Calculated formation energy, lattice parameter a and density for crystals with the antifluorite structure

Using GPAW with r2SCAN, formation energy, lattice parameter a and density were calculated for 13 crystals with the antifluorite structure. The table gives the results. No calculation lies behind the mean atomic mass. It is fixed by the composition in the formula.

<table>
<tr><th>crystal</th><th>formation energy (eV/atom)</th><th>mean atomic mass (u)</th><th>a (Å)</th><th>density (g/cm³)</th></tr>
<tr><td>Be2C</td><td>−0.293</td><td>10</td><td>4.34</td><td>2.43</td></tr>
<tr><td>Fe2Ni</td><td>0.387</td><td>57</td><td>5.49</td><td>6.85</td></tr>
<tr><td>Rh2P</td><td>−0.801</td><td>79</td><td>5.53</td><td>9.28</td></tr>
<tr><td>Al2Ni</td><td>−0.453</td><td>38</td><td>5.64</td><td>4.16</td></tr>
<tr><td>Zn2Si</td><td>0.108</td><td>53</td><td>5.84</td><td>5.31</td></tr>
<tr><td>Al2Pd</td><td>−0.636</td><td>53</td><td>5.91</td><td>5.16</td></tr>
<tr><td>Zn2Ge</td><td>0.081</td><td>68</td><td>5.96</td><td>6.39</td></tr>
<tr><td>Al2Au</td><td>−0.484</td><td>84</td><td>6.02</td><td>7.63</td></tr>
<tr><td>Zn2Sn</td><td>0.157</td><td>83</td><td>6.35</td><td>6.48</td></tr>
<tr><td>Ag2Se</td><td>−0.082</td><td>98</td><td>6.40</td><td>7.47</td></tr>
<tr><td>In2Au</td><td>−0.325</td><td>142</td><td>6.57</td><td>9.98</td></tr>
<tr><td>Rb2Se</td><td>−1.265</td><td>83</td><td>8.04</td><td>3.20</td></tr>
<tr><td>Cs2Se</td><td>−1.287</td><td>115</td><td>8.45</td><td>3.80</td></tr>
</table>

A larger lattice parameter a tends to come with a higher mean atomic mass in this set. Not every pair fits. Al2Pd has 5.91 Å for the lattice parameter a and Rh2P has 5.53 Å, but the mean atomic mass of Al2Pd (53 u) is lower than that of Rh2P (79 u). In Zn2Si 5.84 Å, Zn2Ge 5.96 Å, Zn2Sn 6.35 Å, only one element changes, moving down its group, and each step raises the lattice parameter a. At 8.45 Å, the lattice parameter a of Cs2Se is the largest in the set, while Be2C sits at the bottom with 4.34 Å.